## Effective hole mass and effective electron mass across crystals of space group Fm-3m

Table entries give the effective hole mass and effective electron mass for 9 crystals of space group Fm-3m. These values come from PBE calculations carried out in CP2K 2026.2. Before these calculations, all structures were relaxed with PBEsol. Mean atomic masses are taken from the formula of each crystal.

| crystal | hole mass (mₑ) | electron mass (mₑ) | mean atomic mass (u) |
|---|---|---|---|
| Ba2YNbO6 | 1.3 | 0.62 | 55 |
| Ca6TiO8 | 1.2 | 1.31 | 28 |
| Ba2TiPbO6 | 1.2 | 0.36 | 63 |
| Zr3SnO4F6 | 0.8 | 1.04 | 41 |
| LaYAl2O6 | 0.8 | 0.45 | 38 |
| LaYSc2O6 | 0.7 | 0.51 | 41 |
| Cs3Sb | 0.7 | 0.17 | 130 |
| ZrHfPb2O6 | 0.5 | 0.26 | 78 |
| ZrSn2PbO6 | 0.4 | 0.25 | 63 |

The effective hole mass ranges from 0.4 mₑ for ZrSn2PbO6 to 1.3 mₑ for Ba2YNbO6. A larger effective electron mass usually goes together with a larger effective hole mass in this table. Zr3SnO4F6 and Ba2TiPbO6 run against this tendency. Zr3SnO4F6 has the larger effective electron mass (1.04 mₑ against 0.36 mₑ), yet its effective hole mass is smaller (0.8 mₑ against 1.2 mₑ).